The table lists ionisation energy and band gap for 11 films that contain oxygen, calculated at the PBE level with Quantum ESPRESSO. Before these calculations, all structures had been relaxed with r2SCAN.

| crystal | crystal structure | film | ionisation energy (eV) | band gap (eV) |
|---|---|---|---|---|
| Nb2O5(110) | C2/m | 11.0 Å | 6.642 | 2.4 |
| SiO2(100) | P4_12_12 | 10.1 Å | 6.743 | 2.5 |
| ZrO2(010) | P2_1/c | 5.2 Å | 3.828 | 2.1 |
| Sr2PdO3(001) | Immm | 19.1 Å | 2.742 | 0.2 |
| ZrSiGe2O8(010) | Cmmm | 9.6 Å | 6.812 | 1.9 |
| Y2O3(010) | Pccn | 18.2 Å | 3.878 | 2.1 |
| HfSnO4(110) | I4_1md | 9.6 Å | 7.812 | 2.5 |
| Cs2O(11-20) | R-3m | 8.3 Å | 2.090 | 0.7 |
| ZrSeO(100) | P4/nmm | 9.1 Å | 5.202 | 1.1 |
| NaLaO2(11-20) | R-3m | 5.4 Å | 3.351 | 1.8 |
| LaCuO2(11-20) | R-3m | 7.6 Å | 3.585 | 2.1 |

As a rule, though not strictly, ionisation energies and band gaps rise together in this table. ZrSeO(100) and LaCuO2(11-20) go against this tendency: ZrSeO(100) has the higher ionisation energy (5.202 eV against 3.585 eV), yet its band gap is smaller (1.1 eV against 2.1 eV). ZrSiGe2O8(010) is also an exception: its ionisation energy of 6.812 eV is higher than the 6.642 eV of Nb2O5(110), yet its band gap of 1.9 eV is smaller than that of Nb2O5(110) (2.4 eV).